## Crystals that contain antimony compared by minimum direct gap and formation energy

The table lists minimum direct gap and formation energy for 13 crystals that contain antimony. All values were calculated with PBEsol in Quantum ESPRESSO 7.5.

\begin{tabular}{lrrr}
\hline
crystal & structure & minimum direct gap (eV) & formation energy (eV/atom) \\
\hline
Mg2SiSnSb4 & I-4 & 0.68 & -0.0577 \\
Al2GaIn2Sb5 & Cm & 0.32 & -0.0958 \\
Al5In2Sb7 & I-4m2 & 0.80 & -0.1021 \\
Al4Ga2Sb5As & Cm & 0.46 & -0.1513 \\
Mg3Sb2 & Pn-3m & 0.46 & -0.2509 \\
Na2Mg2SbAs & Pmma & 1.00 & -0.5628 \\
Li5SbO & F-43m & 0.82 & -0.9167 \\
Sr8Sb4H2O & I4/mmm & 0.98 & -1.2571 \\
Ca2SbI & R-3m & 1.45 & -1.3534 \\
SbO2 & C2/c & 2.30 & -1.4056 \\
Li2Co3SbO8 & R-3m & 0.64 & -1.4475 \\
KSbO2 & C2/c & 1.84 & -1.5302 \\
Li2NbSbO6 & Amm2 & 1.59 & -1.9404 \\
\hline
\end{tabular}

The formation energy of Mg2SiSnSb4 is the highest here, at -0.0577 eV/atom. That of Li2NbSbO6 is the lowest, at -1.9404 eV/atom. Crystals with a higher formation energy tend to have a smaller minimum direct gap.

Exceptions exist. Take Na2Mg2SbAs: its formation energy, -0.5628 eV/atom, is higher than that of Li2Co3SbO8, -1.4475 eV/atom. Yet its minimum direct gap, 1.00 eV, is larger than that of Li2Co3SbO8, 0.64 eV. Split the table. The 6 crystals that contain oxygen average -1.4163 eV/atom in formation energy, the remaining ones -0.3677 eV/atom.